## Tabulated defect formation energy, outward shift of the neighbours, maximum gap near the Fermi level and maximum shift of a host atom of sulfur vacancies in crystals that contain sulfur

This memo reports the defect formation energy, outward shift of the neighbours, maximum gap near the Fermi level and maximum shift of a host atom of 9 sulfur vacancies in crystals that contain sulfur. All values were calculated with PBE using CP2K.

```
crystal     crystal structure                                                                                          defect  defect formation energy (eV)  mean outward shift of neighbours (Å)  max. gap near the Fermi level (eV)  max. shift of a host atom (Å)
LiYS2                    R-3m                                                                     S vacancy, cell of 27 atoms                           4.6                                 0.039                                 1.9                           0.11
KInP2S7                    C2                                                       S vacancy (site 2 of 4), cell of 32 atoms                           0.9                                -0.303                                 1.7                           0.87
KS                      P-62m                                                       S vacancy (site 2 of 2), cell of 35 atoms                           1.1                                -0.188                                 1.5                           0.20
Zr2HfS6                     –                                      S vacancy (next to 1 Hf and 2 Zr), sheet, cell of 26 atoms                           3.1                                 0.327                                 1.4                           0.33
ZnHgS2                     Cm  S vacancy (next to 3 Hg and 1 Zn), +0.5% biaxial strain in the (10-10) plane, cell of 31 atoms                           0.7                                -0.325                                 1.4                           0.65
Zn3SeS2                    Cm            S vacancy (site 1 of 2), +1.2% biaxial strain in the (11-20) plane, cell of 23 atoms                           3.7                                -0.155                                 1.2                           0.66
SrCaTeS                   R3m                                                                     S vacancy, cell of 27 atoms                           4.8                                 0.041                                 0.9                           0.07
Hf2Sn2SeS7                 Cm                                                       S vacancy (site 3 of 5), cell of 23 atoms                           1.6                                 0.226                                 0.4                           0.53
PtS                  P4_2/mmc                           S vacancy, −0.75% biaxial strain in the (001) plane, cell of 31 atoms                           3.3                                -0.124                                 0.3                           0.13
```

The data indicate that maximum shift of a host atom and defect formation energy tend to move in opposite directions. A larger maximum shift of a host atom is mostly accompanied by a lower defect formation energy. One exception is the S vacancy in Zn3SeS2, compared with the S vacancy in KS. Although the maximum shift of a host atom of the S vacancy in Zn3SeS2 is larger (0.66 Å against 0.20 Å), its defect formation energy (3.7 eV) is higher than that of the S vacancy in KS (1.1 eV). At 0.87 Å, the maximum shift of a host atom of the S vacancy in KInP2S7 is the largest in this set. That of the S vacancy in SrCaTeS, at 0.07 Å, is the smallest. A close match in maximum shift of a host atom does not imply a close match in defect formation energy. The maximum shift of a host atom of the S vacancy in ZnHgS2 is 0.65 Å and that of the S vacancy in Zn3SeS2 is 0.66 Å, while the corresponding defect formation energies are 0.7 eV and 3.7 eV. All defects considered are neutral. Their energies are given for atoms exchanged with the pure elements.